**Table of mean nearest-neighbour distance and minimum direct gap for crystals of four elements**

Here we report calculated mean nearest-neighbour distance and minimum direct gap for 15 crystals of four elements. All values come from PBEsol calculations run in GPAW. The calculations do not establish that every crystal in this set can be made. Some exist only on paper.

| crystal | mean nearest-neighbour distance (Å) | minimum direct gap (eV) |
|---|---|---|
| AlIn3As2P2 (Pm) | 2.485 | 0.495 |
| NaInSi2O6 (C2/c) | 1.753 | 3.783 |
| GaInAsP (Pmm2) | 2.460 | 0.268 |
| Na2Mg2CS (P4mm) | 2.443 | 0.873 |
| LiLaW2Se8 (I-4) | 2.439 | 0.384 |
| Ba2Na2H3F3 (P-4m2) | 2.253 | 3.379 |
| BaHf2SnO6 (P4/mmm) | 2.236 | 3.138 |
| NaLiY2Se4 (C2/m) | 2.845 | 1.767 |
| Cs2SnPbBr6 (Fm-3m) | 3.130 | 0.750 |
| KAs4ClO6 (P6/mmm) | 2.072 | 3.324 |
| Ba3Nb2PbO9 (P6_3/mmc) | 2.148 | 2.794 |
| LiAlCd2Te4 (I-42m) | 2.684 | 1.563 |
| Al2InAs2P (I-4m2) | 2.458 | 1.177 |
| ZrHf2SiO8 (I-4m2) | 1.842 | 4.227 |
| GaCdSbS4 (I-4) | 2.391 | 1.328 |

Broadly, where the minimum direct gap is larger, the mean nearest-neighbour distance is smaller. NaLiY2Se4 and LiLaW2Se8 run against this pattern. NaLiY2Se4 has the larger minimum direct gap (1.767 eV vs. 0.384 eV), and still its mean nearest-neighbour distance, 2.845 Å, is larger than the 2.439 Å found for LiLaW2Se8.